For 17 crystals that contain gallium, the table lists effective hole masses. These are calculated values, obtained with SCAN in VASP 6.6.1. The crystal structures themselves come from an earlier relaxation with PBE. I worked out the mean atomic mass from each formula, so it isn't a product of the calculations. Bear in mind that these calculations say nothing about whether every one of these crystals can be made. Some are known only as predictions.

<table>
<tr><th>crystal</th><th>structure</th><th>mean atomic mass (u)</th><th>hole mass (mₑ)</th></tr>
<tr><td>AlGa3O6</td><td>Cm</td><td>33</td><td>3.382</td></tr>
<tr><td>Al2GaInO6</td><td>Cm</td><td>33</td><td>4.945</td></tr>
<tr><td>ScAlGaInO6</td><td>Cm</td><td>35</td><td>1.921</td></tr>
<tr><td>GaBP2</td><td>R3m</td><td>36</td><td>0.262</td></tr>
<tr><td>Sc2GaInO6</td><td>Cm</td><td>37</td><td>3.182</td></tr>
<tr><td>Y2Sc3GaN6</td><td>Cm</td><td>39</td><td>0.548</td></tr>
<tr><td>ScAl2GaIn2N6</td><td>Cm</td><td>40</td><td>0.951</td></tr>
<tr><td>Sc4GaIn2N7</td><td>Imm2</td><td>41</td><td>0.637</td></tr>
<tr><td>AlGaWO6</td><td>P-42_1m</td><td>42</td><td>1.716</td></tr>
<tr><td>ScAlGa2In2N6</td><td>Cm</td><td>44</td><td>0.706</td></tr>
<tr><td>YGaN2</td><td>Pmc2_1</td><td>47</td><td>1.239</td></tr>
<tr><td>ScGa3In2N6</td><td>Cm</td><td>47</td><td>0.497</td></tr>
<tr><td>AlGaIn2S6</td><td>R3</td><td>52</td><td>0.673</td></tr>
<tr><td>Al5GaIn6As2P10</td><td>P1</td><td>56</td><td>0.248</td></tr>
<tr><td>AlGa2In3AsP5</td><td>P1</td><td>62</td><td>0.194</td></tr>
<tr><td>Al3Ga4As7</td><td>R3m</td><td>63</td><td>0.152</td></tr>
<tr><td>Al3Ga3Sb2As4</td><td>Cm</td><td>69</td><td>0.128</td></tr>
</table>

Of all the crystals here, Al2GaInO6 has the largest effective hole mass (4.945 mₑ) and Al3Ga3Sb2As4 the smallest (0.128 mₑ). In most cases a higher mean atomic mass goes with a smaller effective hole mass, although there are exceptions. YGaN2 goes against this: its mean atomic mass is higher than that of GaBP2 (47 u against 36 u), yet its effective hole mass is larger (1.239 mₑ against 0.262 mₑ).